Using the unnamed code with PBEsol, we computed the net spin moment per atom and lattice parameter a of 7 crystals of space group R-3m that contain selenium, and the table reports the results. Unlike the other columns, the mean atomic mass is fixed by the formula and was not calculated.

```
crystal	net moment per atom (μB)	mean atomic mass (u)	a (Å)
ErTlSe2	0.703	132.40	4.1286
LiGdSe2	1.750	80.53	4.0553
LiErSe2	0.722	83.04	4.0150
MnSe	0.000	66.95	3.7504
NaCrSe2	0.750	58.23	3.7163
LiVSe2	0.500	53.96	3.6374
Mn2SeS	2.071	55.23	3.5811
```

The largest net spin moment per atom in the table belongs to Mn2SeS (2.071 μB), and the smallest to MnSe (0.000 μB). Within this table, the lattice parameter a and the net spin moment per atom show no clear relation.